Band gap, Young's modulus and bulk modulus, crystals that contain sodium

Calculated with PBE in GPAW: band gap, Young's modulus and bulk modulus for 7 crystals that contain sodium. Mean atomic mass is taken from the formula alone.

| crystal | band gap (eV) | mean atomic mass (u) | Young's modulus (GPa) | bulk modulus (GPa) |
|---|---|---|---|---|
| Cs2NaLaCl6 (Fm-3m) | 4.731 | 64 | 21 | 17 |
| Na3Sb (P6_3/mmc) | 0.411 | 48 | 30 | 20 |
| NaLi2AgSe2 (P-4m2) | 1.226 | 50 | 37 | 36 |
| NaYBi (I4/mmm) | 0.000 | 107 | 61 | 36 |
| K2NaYF6 (Fm-3m) | 6.321 | 30 | 45 | 36 |
| NaCuAs (P6_3/mmc) | 0.000 | 54 | 49 | 40 |
| NaCdAu2Ge2 (Imm2) | 0.000 | 112 | 42 | 48 |

A larger band gap generally goes with a lower mean atomic mass here, though not in every case. Cs2NaLaCl6 and Na3Sb go against this: Cs2NaLaCl6 has the larger band gap (4.731 eV against 0.411 eV) but the higher mean atomic mass (64 u against 48 u).